Calculated values of the volume per atom and density follow for 14 crystals that contain hydrogen. The method is LDA, and the program is VASP. The mean atomic mass is not a calculated result. It follows from the formula.

| crystal | structure | volume per atom (Å³) | density (g/cm³) | mean atomic mass (u) |
|---|---|---|---|---|
| BaGa2H2 | P-3m1 | 16.25 | 5.7 | 56 |
| RbH | rock salt | 24.27 | 3.0 | 43 |
| RbCaH3 | cubic perovskite | 17.07 | 2.5 | 26 |
| Ti2HC | R-3m | 9.48 | 4.8 | 27 |
| BaH2 | Pnma | 17.28 | 4.5 | 46 |
| NaH | zinc blende | 16.27 | 1.2 | 12 |
| Ta2H | C222 | 12.44 | 16.1 | 121 |
| LuH2 | fluorite | 9.93 | 9.9 | 59 |
| LiH | P-3m1 | 7.48 | 0.9 | 4 |
| NaH | P6_3/mmc | 15.26 | 1.3 | 12 |
| TiH | NiAs type | 8.72 | 4.7 | 24 |
| MgH2 | rutile | 9.64 | 1.5 | 9 |
| LaH3 | Fm-3m | 10.21 | 5.8 | 35 |
| ZrH3 | ReO3 type | 13.91 | 2.8 | 24 |

In the table, Ta2H has the highest density, at 16.1 g/cm³, and LiH has the lowest density, at 0.9 g/cm³. The mean atomic mass and the density tend to rise together. Compare RbH with Ti2HC: the mean atomic mass is 43 u and 27 u, so RbH has the higher mean atomic mass. The density of RbH (3.0 g/cm³) is nevertheless lower than that of Ti2HC (4.8 g/cm³). RbH has heavier atoms than Ti2HC and is nevertheless less dense. Its atoms take up more room, 24.27 Å³ per atom compared with 9.48 Å³, and since density is mean atomic mass over volume per atom, this is what makes RbH the less dense crystal. Likewise, BaH2 has a higher mean atomic mass than LaH3 (46 u vs. 35 u) and nevertheless a lower density (4.5 g/cm³ vs. 5.8 g/cm³). Although the atoms of BaH2 are heavier on average than those of LaH3, the density of BaH2 is lower. This follows from the volume per atom, which is 17.28 Å³ for BaH2 and 10.21 Å³ for LaH3. Since density is mean atomic mass over volume per atom, the larger volume accounts for the difference.